Below you'll find 13 crystals that contain zinc with their density and mean nearest-neighbour distance. These are calculated values. The method was BEEF-vdW, run in VASP. Unlike the other columns, the mean atomic mass is fixed by the formula.

| crystal | mean atomic mass (u) | density (g/cm³) | mean nearest-neighbour distance (Å) |
|---|---|---|---|
| ZnTe (P6_422) | 96.49 | 5.85 | 2.7412 |
| Zn2Cd2Te3Se (P3m1) | 102.17 | 5.28 | 2.7015 |
| ZnCu2GeTe4 (I-4) | 96.94 | 5.58 | 2.6317 |
| Zn2Si (antifluorite) | 52.95 | 5.02 | 2.5745 |
| ZnS (rock salt) | 48.72 | 4.77 | 2.5694 |
| ZnCu2GeTe2Se2 (P1) | 84.78 | 5.43 | 2.5068 |
| ZnAg2SnSe3S (Cm) | 83.60 | 5.14 | 2.5045 |
| ZnCu2SnSe3S (Cm) | 72.52 | 5.10 | 2.4093 |
| ZnGa3N4 (P-43m) | 41.32 | 5.69 | 1.9785 |
| ZnGaN2 (P-4m2) | 40.78 | 5.55 | 1.9776 |
| ZnGeO3 (R3c) | 37.20 | 6.16 | 1.9232 |
| TiZnO3 (R3c) | 32.25 | 4.97 | 1.9025 |
| ZnCdC2N4 (P-3m1) | 32.23 | 4.26 | 1.5066 |

- Crystals with a larger mean nearest-neighbour distance mostly have a higher mean atomic mass as well. It is a tendency, not a strict rule.
- Zn2Si and ZnCu2GeTe2Se2 go against this. Zn2Si has the larger mean nearest-neighbour distance, 2.5745 Å against 2.5068 Å. Yet its mean atomic mass is lower, 52.95 u against 84.78 u.
- ZnTe comes out with the largest mean nearest-neighbour distance, 2.7412 Å. At the other end is ZnCdC2N4, with 1.5066 Å.

Keep in mind that these calculations say nothing about whether each crystal can actually be made. A few are known only on paper.